**Worked example: work function, surface energy and density of states near the Fermi level for films with (010) faces**

The table lists 9 films with (010) faces together with their work function, surface energy and density of states near the Fermi level. All values were calculated with PBEsol in GPAW.

```
crystal         crystal structure    film  work function (eV)  surface energy (J/m²)  DOS within 0.2 eV of the Fermi level (states/eV per atom)
VW(010)                      Cmmm   8.8 Å               4.896                    3.2                                                       0.90
TiAl4Ni(010)                 Amm2   7.8 Å               4.271                    1.6                                                       0.60
Co4Rh(010)                   Immm   7.0 Å               4.781                    2.8                                                       1.29
MoSiGe(010)                  Fdd2  11.0 Å               4.381                    1.7                                                       0.70
Ta2WMo(010)                  Immm   9.2 Å               4.809                    2.9                                                       0.77
Ta2VC3(010)                  Immm   8.7 Å               3.827                    1.7                                                       0.38
Pt2TeSe2S(010)                 Cm   7.6 Å               5.070                    1.0                                                       0.57
PtIr(010)                    Pmmn   7.7 Å               5.655                    2.8                                                       1.37
TiSi(010)                    Cmmm  22.7 Å               3.651                    1.4                                                       0.61
```

Compare any two crystals in the table. In most cases, the one with the higher density of states near the Fermi level also has the higher surface energy. TiSi(010) and Ta2VC3(010) run against this tendency. Although TiSi(010) has the higher density of states near the Fermi level (0.61 states/eV per atom, compared with 0.38 states/eV per atom for Ta2VC3(010)), its surface energy of 1.4 J/m² is lower than the 1.7 J/m² of Ta2VC3(010).